**Calculated bulk modulus and volume per atom for crystals of three elements**

For 10 crystals of three elements, the bulk modulus and volume per atom were calculated with PBE using VASP 6.6.1, and the table gives the results. Unlike the other columns, the mean atomic mass follows directly from the formula. Slightly large volumes are usual with PBE, and the densities are correspondingly slightly too low.

```
crystal   structure  bulk modulus (GPa)  volume per atom (Å³)  mean atomic mass (u)
AlInBi2        P3m1                34.1                36.572                139.94
Ga6PN5         P31m               145.2                13.034                 43.28
CaRh2O4      spinel               157.9                12.780                 44.27
MnGeO4         Cmmm               214.7                 9.645                 31.93
Ga4BiSb3      P-4m2                42.5                30.884                106.64
Al3AsN2        P3m1               113.9                13.921                 30.65
Zn3HgSe4       P3m1                51.6                25.293                 89.08
ZrSiTe       P4/nmm                38.0                23.112                 82.30
GaIn2As3       P3m1                51.3                27.714                 87.35
Sc4Se3N       Pm-3m                96.8                18.450                 53.84
```

Crystals with a larger volume per atom mostly have a lower bulk modulus. Compare GaIn2As3 with ZrSiTe: the volume per atom is 27.714 Å³ against 23.112 Å³, while the bulk modulus is 51.3 GPa against 38.0 GPa, so GaIn2As3 has the higher bulk modulus despite the larger volume per atom. The highest bulk modulus in the table belongs to MnGeO4, at 214.7 GPa, and the lowest to AlInBi2, at 34.1 GPa.